**The elastic constant C13, elastic constant C33, elastic constant C12 and density of crystals of space group R-3m that contain carbon**

For 14 crystals of space group R-3m that contain carbon, we collect here the elastic constant C13, elastic constant C33, elastic constant C12 and density as calculated with PET-MAD-S 1.6 using UPET.

| crystal | C13 (GPa) | C33 (GPa) | C12 (GPa) | density (g/cm³) |
|---|---|---|---|---|
| Al2CS | 34.78 | 378 | 39.97 | 3.4 |
| Si2CN | 49.38 | 570 | 105.52 | 3.9 |
| Ti2SiC | 77.23 | 308 | 74.81 | 4.3 |
| MgZn3C4N8 | 80.34 | 378 | 61.61 | 3.7 |
| YTaC2 | 107.34 | 376 | 87.47 | 9.2 |
| TaAlC2 | 111.54 | 535 | 121.65 | 9.2 |
| TaSiC2 | 122.44 | 624 | 173.46 | 9.8 |
| Zr7C3N4 | 129.50 | 378 | 112.90 | 6.9 |
| Ti4MoC5 | 149.59 | 442 | 135.32 | 5.6 |
| Ti2Ta2VC5 | 156.46 | 387 | 118.81 | 9.2 |
| Ta8C5 | 160.89 | 425 | 134.07 | 14.7 |
| Ta2SiC | 169.06 | 355 | 133.13 | 12.2 |
| TaNb6C7 | 174.10 | 327 | 124.31 | 8.6 |
| Ta3NbC4 | 187.11 | 355 | 130.34 | 12.7 |

Broadly, crystals with a higher elastic constant C13 also tend to have a higher density. Not every crystal follows this pattern. Compare Ti4MoC5 and YTaC2, whose elastic constant C13 values are 149.59 GPa and 107.34 GPa, respectively. Although the elastic constant C13 of Ti4MoC5 is higher, its density (5.6 g/cm³) is lower than that of YTaC2 (9.2 g/cm³). The 8 crystals that contain tantalum have a mean density of 10.7 g/cm³, compared with 4.6 g/cm³ for the rest. The density spans from 3.4 g/cm³ for Al2CS up to 14.7 g/cm³ for Ta8C5.